Table of net spin moments per atom for crystals that contain oxygen

We calculate the net spin moments per atom of 9 crystals that contain oxygen. We use PBE0 and run the calculations in the unnamed plane-wave code. The table below shows the results. All structures are first relaxed with PBE. Only then do we compute the values. We list the mean atomic mass for comparison. It comes from the formula, not from the calculations.

```
crystal     structure  net moment per atom (μB)  mean atomic mass (u)
FeSiO3           C2/c                      0.80                    26
FeAgC2O6          R-3                      0.50                    28
MgCoO2         Pmn2_1                      0.75                    29
TiCoO3            R-3                      0.60                    31
MnO              R-3m                      0.00                    35
Li2CuWMoO8         P1                      0.08                    37
HfV3O8             Pm                      0.25                    38
Li2CuW2O8         P-1                      0.08                    44
MnRh2O4        spinel                      0.00                    46
```

Crystals with a larger net spin moment per atom mostly have a lower mean atomic mass. An exception is HfV3O8 against MnO: HfV3O8 has the larger net spin moment per atom of the two (0.25 μB against 0.00 μB), yet its mean atomic mass of 38 u is higher than that of MnO (35 u).

Not every crystal here is known to be makeable. These calculations do not settle that, and some crystals exist only on paper.